Computed elastic constant C13 and formation energy of selected crystals of three elements

The calculations used MACE-MPA-0 as implemented in MACE. They were carried out for 19 crystals of three elements. The table gives the resulting elastic constant C13 and formation energy.

```
crystal    structure  C13 (GPa)  formation energy (eV/atom)
Sr4Sb2O       I4/mmm      22.48                      -1.621
CdPbSe2         R-3m      36.46                      -0.525
Ni3AgBi        P-6m2      41.83                       0.310
Ti2NbAl3       P-3m1      43.40                      -0.267
GaInAs2        P-4m2      47.08                      -0.278
CrPtSb2        P-3m1      54.83                      -0.207
Ni4Bi3Sb       P-6m2      62.80                      -0.092
LiRhO2          R-3m      69.32                      -1.333
ZnGeN2           R3m      69.50                      -0.082
LaCeO3          P3m1      71.52                      -3.509
InNiCu          P3m1      73.29                       0.050
Al4Ni3Pt          R3     121.02                      -0.731
Ni3Pd3Sb2      I-4m2     122.27                      -0.238
AlFe6Ge2       P-62m     122.38                      -0.072
MnCo5Ni2      I4/mmm     140.75                       0.004
NbCuO3          R-3c     146.40                      -1.946
CoRuSi4         R-3m     149.36                      -0.364
ZnInPt6       P4/mmm     166.13                      -0.344
Ta2WN3            P3     203.39                      -0.785
```

The formation energies and the elastic constants C13 of these crystals appear unrelated. The elastic constant C13 ranges from 22.48 GPa for Sr4Sb2O to 203.39 GPa for Ta2WN3.